Crystals with the half-Heusler structure, density and lattice parameter a

For 16 crystals with the half-Heusler structure I calculated the density and lattice parameter a with MACE-MPA-0, using MACE 0.3.16. The results are in the table below.

| crystal | density (g/cm³) | a (Å) |
|---|---|---|
| NiReAs | 11.687 | 5.665 |
| ZrIrAs | 10.302 | 6.136 |
| TiPtGe | 9.726 | 5.996 |
| ThPdSn | 9.604 | 6.812 |
| LuAlAu | 9.537 | 6.525 |
| VPtSi | 9.395 | 5.787 |
| ErNiSb | 9.114 | 6.328 |
| DyNiSb | 8.844 | 6.363 |
| LiTbPb | 8.386 | 6.661 |
| TiCuMo | 6.521 | 5.955 |
| CeTeO | 5.981 | 6.805 |
| ZrTeO | 5.779 | 6.462 |
| CeSO | 5.542 | 6.087 |
| LiAgTe | 5.524 | 6.630 |
| AlInC | 5.355 | 5.757 |
| LiAlSi | 1.993 | 5.912 |

I see no clear relation between lattice parameter a and density in this table. VPtSi and AlInC have nearly the same lattice parameter a (5.787 Å and 5.757 Å), but clearly different densities (9.395 g/cm³ and 5.355 g/cm³).